Let us work through a set of 14 crystals that contain gallium. Their density and volume per atom were calculated with MACE at the MACE-MPA-0 level and are listed below. One column is different: the mean atomic mass is simply taken from the formula of each crystal.

| crystal | structure | mean atomic mass (u) | density (g/cm³) | volume per atom (Å³) |
|---|---|---|---|---|
| GaB12C2 | R-3m | 14.90 | 3.2 | 7.8 |
| LuAl2GaO6 | R3 | 39.47 | 6.5 | 10.1 |
| Sc2Ga3InN6 | Pm | 41.50 | 6.3 | 10.9 |
| Sc2GaInN4 | P4/mmm | 41.31 | 5.9 | 11.6 |
| Ga5InN6 | R3 | 45.62 | 6.2 | 12.3 |
| GaInCu2O4 | P-6m2 | 46.95 | 6.0 | 13.0 |
| AlGa3In4N8 | Pm | 50.47 | 6.1 | 13.6 |
| Ga4AsN3 | Pmm2 | 49.48 | 5.8 | 14.0 |
| Ga4AsN3 | P-43m | 49.48 | 5.8 | 14.3 |
| GaBP2 | P-4m2 | 35.62 | 3.8 | 15.6 |
| GaB3As4 | P3m1 | 50.23 | 5.3 | 15.9 |
| Y2GaInN4 | Pm | 52.30 | 5.3 | 16.2 |
| Ga2SbN | P3m1 | 68.80 | 6.0 | 19.0 |
| Ga5Sb2As3 | Cm | 81.69 | 5.2 | 26.1 |

If we sort by volume per atom, Ga5Sb2As3 comes out on top with 26.1 Å³ and GaB12C2 ends up last with 7.8 Å³. As a rule, volume per atom and mean atomic mass move together in this table. A larger volume per atom tends to come with a higher mean atomic mass, though not in every case. A departure from this is found for GaBP2 and Ga5InN6. Although the volume per atom of GaBP2 is larger (15.6 Å³ versus 12.3 Å³), its mean atomic mass is lower (35.62 u versus 45.62 u). Here is one more exception to the tendency. Compare Ga4AsN3 (P-43m) (volume per atom: 14.3 Å³, mean atomic mass: 49.48 u) with AlGa3In4N8 (volume per atom: 13.6 Å³, mean atomic mass: 50.47 u). Of the two, Ga4AsN3 (P-43m) has the larger volume per atom, but its mean atomic mass is lower. The mean volume per atom is 17.6 Å³ for the 4 crystals that contain arsenic and 13.0 Å³ for those that do not.